### How crystals that contain silver differ in elastic constant C12, density and elastic constant C11

Calculations with LDA in VASP give the elastic constant C12, density and elastic constant C11 of 7 crystals that contain silver, collected in the table below. Volumes from LDA usually come out slightly smaller than measured ones, so its densities run slightly too high.

| crystal | structure | C12 (GPa) | density (g/cm³) | C11 (GPa) |
|---|---|---|---|---|
| BaAgAs | P6_3/mmc | 44 | 6.85 | 127.95 |
| Ba2AgAuBi2 | P-6m2 | 51 | 9.00 | 108.59 |
| Li2AgSn | Heusler | 51 | 6.37 | 62.75 |
| Ag2Te | antifluorite | 76 | 8.28 | 69.04 |
| Ag2O | Pn-3m | 103 | 7.71 | 104.07 |
| Fe3Ag | Cu3Au type | 126 | 9.54 | 203.17 |
| ZnAg | CsCl type | 128 | 9.84 | 141.26 |

ZnAg tops the list for density with 9.84 g/cm³, while Li2AgSn comes last with 6.37 g/cm³. By and large, the higher the elastic constant C12, the higher the density. Ag2O and Ba2AgAuBi2 go against this tendency. Ag2O has the higher elastic constant C12 (103 GPa against 51 GPa), yet its density is lower than that of Ba2AgAuBi2: 7.71 g/cm³ compared with 9.00 g/cm³.